**Table of change in volume per atom, maximum gap near the Fermi level and distance to the site's neighbours for platinum-doped crystals**

The table lists the change in volume per atom, maximum gap near the Fermi level and distance to the site's neighbours of 8 platinum-doped crystals. All values were calculated with r2SCAN in the unnamed code.

| crystal | crystal structure | defect | change in volume (%) | max. gap near the Fermi level (eV) | mean distance to neighbours (Å) |
|---|---|---|---|---|---|
| SiO2 | P4_2/mnm | Pt-doped, cell of 48 atoms | 2.500 | 3.5 | 1.943 |
| SiC | zinc blende | Pt-doped, cell of 32 atoms | 1.920 | 1.2 | 2.059 |
| ZnO | wurtzite | Pt-doped, cell of 36 atoms | 1.088 | 0.6 | 2.170 |
| MgSe | zinc blende | Pt-doped, cell of 54 atoms | −0.301 | 1.5 | 2.537 |
| BaSi2 | Pnma | Pt-doped, cell of 24 atoms | −0.910 | 0.5 | 2.502 |
| VAg3Te4 | P-43m | Pt-doped, cell of 32 atoms | −1.617 | 0.4 | 2.599 |
| ZnSnP2 | I-42d | Pt-doped, cell of 40 atoms | −1.752 | 0.4 | 2.318 |
| NiSnF6 | R-3 | Pt-doped, cell of 32 atoms | −2.183 | 2.2 | 1.956 |

Of all entries, Pt-doped VAg3Te4 had the largest distance to the site's neighbours, at 2.599 Å, and Pt-doped SiO2 the smallest, at 1.943 Å. Where the distance to the site's neighbours was larger, the maximum gap near the Fermi level was mostly smaller. An example that did not follow was Pt-doped MgSe against Pt-doped ZnO. The distance to the site's neighbours was 2.537 Å for Pt-doped MgSe and 2.170 Å for Pt-doped ZnO, yet the maximum gap near the Fermi level of Pt-doped MgSe (1.5 eV) was larger than that of Pt-doped ZnO (0.6 eV).